We consider 6 films that contain platinum. Their electron affinity, ionisation energy, mean nearest-neighbour distance and minimum direct gap, given in the table, are results of r2SCAN calculations carried out in the unnamed plane-wave code.

| crystal | crystal structure | film | electron affinity (eV) | ionisation energy (eV) | mean nearest-neighbour distance (Å) | minimum direct gap (eV) |
|---|---|---|---|---|---|---|
| TiPtGe(110) | half-Heusler | 4.2 Å | 4.1 | 4.3 | 2.4556 | 0.4 |
| Ca2PtO4(100) | Pbam | 11.4 Å | 3.6 | 4.4 | 2.0947 | 0.9 |
| K2PtC2(11-20) | P-3m1 | 10.2 Å | 1.4 | 2.2 | 2.0280 | 0.8 |
| PtSbAs(001) | P2_13 | 6.2 Å | 4.6 | 5.0 | 2.5004 | 0.4 |
| YPtSb(110) | half-Heusler | 4.6 Å | 3.2 | 3.5 | 2.6781 | 0.2 |
| Ti2Pt2SiGe(11-20) | R3m | 10.4 Å | 4.1 | 4.3 | 2.4897 | 0.2 |

A larger mean nearest-neighbour distance is generally accompanied by a smaller minimum direct gap in this table. One exception is Ca2PtO4(100). Its mean nearest-neighbour distance of 2.0947 Å exceeds the 2.0280 Å of K2PtC2(11-20), while its minimum direct gap, at 0.9 eV, is larger than that of K2PtC2(11-20), at 0.8 eV.